### Computed Poisson's ratio, entropy at 298 K and Debye temperature of elemental crystals

Calculated here with PET-OMAD-S in UPET: Poisson's ratio, entropy at 298 K and Debye temperature of 9 elemental crystals, one row per crystal.

```
crystal  structure  Poisson's ratio  entropy at 298 K (J/(K·mol of atoms))  elastic Debye temperature (K)
Nb             bcc           0.4283                                   37.3                         206.84
Pd        P6_3/mmc           0.4236                                   36.0                         224.65
Mo             bcc           0.3405                                   29.2                         401.09
W              bcc           0.3222                                   33.8                         329.37
Sn         diamond           0.3076                                   45.0                         184.03
Si         diamond           0.2578                                   20.2                         568.74
Ge         diamond           0.2454                                   32.9                         317.87
Ge        P4_32_12           0.2358                                   36.2                         294.17
Ba             bcc           0.1953                                   63.1                          98.16
```

Crystals with a higher Debye temperature tend to have a lower entropy at 298 K, though not in every case. An exception is W against Ge (diamond). Its Debye temperature is higher (329.37 K against 317.87 K), yet its entropy at 298 K is higher (33.8 J/(K·mol of atoms) against 32.9 J/(K·mol of atoms)). At the top of the range sits Ba, with an entropy at 298 K of 63.1 J/(K·mol of atoms). Si is at the bottom with 20.2 J/(K·mol of atoms).